Calculated shear modulus and Debye temperature of crystals of space group Pmc2_1 that contain oxygen

Below are the shear modulus and Debye temperature of 10 crystals of space group Pmc2_1 that contain oxygen. These were computed, not measured. We used MACE-MPA-0 as run in MACE.

| crystal | shear modulus (GPa) | elastic Debye temperature (K) |
|---|---|---|
| ScNbO4 | 70.69 | 561.1 |
| SrSc2HfO6 | 71.02 | 492.5 |
| ZrNbO4 | 59.24 | 466.1 |
| BaSc2HfO6 | 60.85 | 436.8 |
| LuNbO4 | 64.17 | 421.6 |
| TiSiO4 | 19.95 | 375.1 |
| TaGaO4 | 43.83 | 358.5 |
| CdCuGeO4 | 37.61 | 357.9 |
| HfWO5 | 20.82 | 238.3 |
| Zn2AgBiO4 | 15.13 | 197.8 |

- The shear modulus ranged from 15.13 GPa for Zn2AgBiO4 to 71.02 GPa for SrSc2HfO6.
- A higher Debye temperature generally went with a higher shear modulus. This was a tendency, not a strict rule.
- The tendency failed for ZrNbO4 and LuNbO4. ZrNbO4 had a higher Debye temperature (466.1 K against 421.6 K). But its shear modulus of 59.24 GPa was lower than the 64.17 GPa of LuNbO4.
- The same happened with TiSiO4 and CdCuGeO4. TiSiO4 had a higher Debye temperature (375.1 K for TiSiO4, 357.9 K for CdCuGeO4). But its shear modulus was lower, at 19.95 GPa compared with 37.61 GPa.
- The 3 crystals that contain scandium had a mean shear modulus of 67.52 GPa. The others averaged 37.25 GPa.